The table summarizes HSE06 results from VASP 6.6.1 for the ionisation energy, band gap and electron affinity of 7 single layers that contain selenium. The geometries were taken from an earlier relaxation carried out with PBE.

| crystal | ionisation energy (eV) | band gap (eV) | electron affinity (eV) |
|---|---|---|---|
| ZrHfSnSe6 | 6.383 | 0.770 | 5.613 |
| GeSnSe4 | 6.344 | 0.891 | 5.453 |
| ZnSe | 5.525 | 0.916 | 4.609 |
| HfSe2 | 6.110 | 1.333 | 4.777 |
| Bi4Se3S3 | 6.580 | 1.450 | 5.129 |
| Bi2TeSe2 | 6.411 | 1.597 | 4.814 |
| SiSe2 | 6.641 | 3.696 | 2.945 |

There is a general trend for the electron affinity to be smaller where the band gap is larger. Still, there are departures from the trend, such as Bi4Se3S3 and ZnSe. Here Bi4Se3S3 has the larger band gap, at 1.450 eV against 0.916 eV, while its electron affinity is larger, at 5.129 eV against 4.609 eV. At one end of the range sits SiSe2, with a band gap of 3.696 eV. At the other end is ZrHfSnSe6, with 0.770 eV.